Using VASP 6.6.1 with PBEsol0, we calculated the band gaps of 20 crystals that contain nitrogen. The results are tabulated here. Before the present calculations, each structure was relaxed with PBE. Mean atomic mass is derived from composition, not from the calculations.

```
crystal            mean atomic mass (u)  band gap (eV)
B2PN (P3m1)                       16.65            1.8
B6AsP2N3 (P31m)                   20.31            1.8
ScBN2 (Cm)                        20.95            2.3
Al3GaIn2N6 (P3m1)                 38.70            2.8
YSc2AlN4 (P2/m)                   32.73            2.0
Al7InN8 (Pm)                      25.98            4.5
GaN (wurtzite)                    41.87            3.6
AlB2N3 (I-4m2)                    15.10            5.2
Ge2N2O (Cmc2_1)                   37.85            4.7
KSbN2O8 (R-3)                     26.41            4.5
LaCuNCl (R3m)                     62.98            4.0
B2AsN (P3m1)                      27.64            1.0
Sc4InN5 (I4/mmm)                  36.47            1.9
Al3InAs3N (Pmm2)                  54.32            1.2
ScAlInN3 (Cm)                     38.13            3.5
YScGaN3 (P3m1)                    40.93            2.5
ScN (P6_3/mmc)                    29.48            2.2
GeSn2N4 (Pm)                      52.30            2.2
YScN2 (P4/mmm)                    40.47            1.6
Sc2AlN3 (I-4m2)                   26.49            4.0
```

The tabulated values show no consistent link between mean atomic mass and band gap.